This section reports calculated values of the minimum optical phonon frequency and Young's modulus for 17 crystals that contain gallium. All calculations were carried out in MACE 0.3.16 at the MACE-MPA-0 level.

```
crystal	structure	min. optical phonon at Γ (cm⁻¹)	Young's modulus (GPa)
LuGaPb	Imma	-44.9	43.23
GaCuS2	P6_3/mmc	21.4	57.74
AlGa5BiAs5	P3m1	27.4	66.43
Ga3InSb4	R3m	33.9	58.82
Al5Ga5P2C6	P3m1	38.6	133.17
Ga2B2Sb3P	R3m	44.2	79.66
Ga5Sb2As2P	Cm	50.1	76.99
SrGa2Pd2	I4/mmm	64.9	57.61
GaAuS2	R-3m	65.2	67.19
Ga2Ni3Sb2	C2/m	71.4	76.24
ZnAlGaSe4	I-4	75.5	60.57
Al2Ga2PN3	P3m1	82.7	181.35
GaInCu2O4	C2/m	83.6	118.37
AlGa2As2N	Imm2	85.6	94.66
La2YGaO6	R-3	89.2	115.37
Mn4AlGaB4	Cmmm	123.6	319.11
Li2AlGaO4	C2/m	219.8	226.87
```

As a rule, though not without exceptions, a higher Young's modulus is accompanied by a higher minimum optical phonon frequency. Against this tendency, Al5Ga5P2C6 has a higher Young's modulus than ZnAlGaSe4 (133.17 GPa and 60.57 GPa) but a lower minimum optical phonon frequency (38.6 cm⁻¹ and 75.5 cm⁻¹). Another case of this kind concerns AlGa5BiAs5 and SrGa2Pd2. The Young's modulus of AlGa5BiAs5, at 66.43 GPa, is higher than the 57.61 GPa found for SrGa2Pd2. Nevertheless, its minimum optical phonon frequency is lower, with 27.4 cm⁻¹ compared with 64.9 cm⁻¹. The crystals Li2AlGaO4 and LuGaPb mark the two ends of the range in minimum optical phonon frequency, with 219.8 cm⁻¹ and −44.9 cm⁻¹, respectively. Taken as a group, the 3 crystals that contain oxygen have a mean minimum optical phonon frequency of 130.9 cm⁻¹, against 52.8 cm⁻¹ for the rest of the table.

Negative entries in the phonon frequency table represent imaginary frequencies. Their presence shows that the structure, as given, is not stable.